Table: shear modulus and elastic constant C11 for crystals of four elements

The table lists 12 crystals of four elements. For each, the shear modulus and elastic constant C11 come from PET-OMat-S calculations run in UPET.

```
crystal     structure  shear modulus (GPa)  C11 (GPa)
Y2ZnPdSn4      P4/mmm                 23.2      83.42
Al6Sb3As2P       P3m1                 32.3     102.79
Ba2CuWSe6        I4/m                 11.9     103.68
NaLi2LaP2       P-3m1                 41.1     116.43
MnWSeS           P3m1                 45.0     125.86
Ba2HgTeO6       Fm-3m                 32.7     139.42
CsAlC2O6          R-3                 29.9     154.21
LaYCo6Sn4      P6/mmm                 68.5     191.33
HfMoSiC           R3m                 40.3     249.03
TaCoNiSi2       I-4m2                 85.0     273.66
AlGa2BN4        P-42m                139.9     348.55
ZrHf2CN2         I4mm                154.8     441.50
```

As a tendency, a higher shear modulus goes with a higher elastic constant C11. Compare NaLi2LaP2 with CsAlC2O6: shear modulus 41.1 GPa against 29.9 GPa, elastic constant C11 116.43 GPa against 154.21 GPa. The shear modulus of NaLi2LaP2 is higher, and still its elastic constant C11 is lower.

Likewise, the shear modulus of MnWSeS is higher than that of HfMoSiC (45.0 GPa and 40.3 GPa), yet its elastic constant C11 is lower, with 125.86 GPa for MnWSeS and 249.03 GPa for HfMoSiC. The elastic constant C11 ranges from 83.42 GPa for Y2ZnPdSn4 to 441.50 GPa for ZrHf2CN2.